## Table: transverse speed of sound, Poisson's ratio and minimum optical phonon frequency for crystals of space group Cm that contain nitrogen

We ran PET-OMat-S calculations in UPET on 9 crystals of space group Cm that contain nitrogen and collected their transverse speed of sound, Poisson's ratio and minimum optical phonon frequency in the table below. The mean atomic mass column is taken from the formula, not from any of the runs.

| crystal | transverse speed of sound (km/s) | Poisson's ratio | min. optical phonon at Γ (cm⁻¹) | mean atomic mass (u) |
|---|---|---|---|---|
| Nb3CrC2N2 | 4.64 | 0.2693 | 173.85 | 47.84 |
| CrW2MoN4 | 4.15 | 0.2444 | 93.66 | 71.46 |
| Al4Ga4SbN7 | 3.80 | 0.2384 | 64.92 | 37.91 |
| YAl2GaN4 | 3.75 | 0.3173 | 126.62 | 33.58 |
| Ta5NbC2N4 | 3.66 | 0.2569 | 147.32 | 89.81 |
| ScAl2In3N6 | 3.52 | 0.2982 | 86.70 | 43.95 |
| AlGa5As2N4 | 3.29 | 0.2726 | 68.62 | 48.46 |
| ScInC3N6 | 3.23 | 0.2399 | 66.57 | 25.44 |
| Al3Ga3Bi2N4 | 2.70 | 0.2746 | 50.79 | 63.68 |

- The transverse speed of sound and the minimum optical phonon frequency mostly rise together here, with a few crystals out of step.
- An exception to watch for is Al4Ga4SbN7. Its transverse speed of sound of 3.80 km/s is above the 3.52 km/s of ScAl2In3N6, and still its minimum optical phonon frequency (64.92 cm⁻¹) is lower than that of ScAl2In3N6 (86.70 cm⁻¹).
- We see the same kind of break with CrW2MoN4 and Ta5NbC2N4 too. For transverse speed of sound, CrW2MoN4 has 4.15 km/s and Ta5NbC2N4 has 3.66 km/s, so the transverse speed of sound of CrW2MoN4 is higher. For minimum optical phonon frequency, however, CrW2MoN4 has 93.66 cm⁻¹ and Ta5NbC2N4 has 147.32 cm⁻¹, which means the minimum optical phonon frequency of CrW2MoN4 is lower.
- Of all the entries, Nb3CrC2N2 has the highest transverse speed of sound, at 4.64 km/s, and Al3Ga3Bi2N4 has the lowest, at 2.70 km/s.
- The transverse speed of sound barely differs between Al4Ga4SbN7 (3.80 km/s) and YAl2GaN4 (3.75 km/s). The minimum optical phonon frequency does: 64.92 cm⁻¹ against 126.62 cm⁻¹.
- The 5 crystals that contain aluminium have a mean transverse speed of sound of 3.41 km/s. The others average 3.92 km/s.

Keep in mind that these calculations say nothing about whether every one of these crystals can actually be made. Some exist only on paper.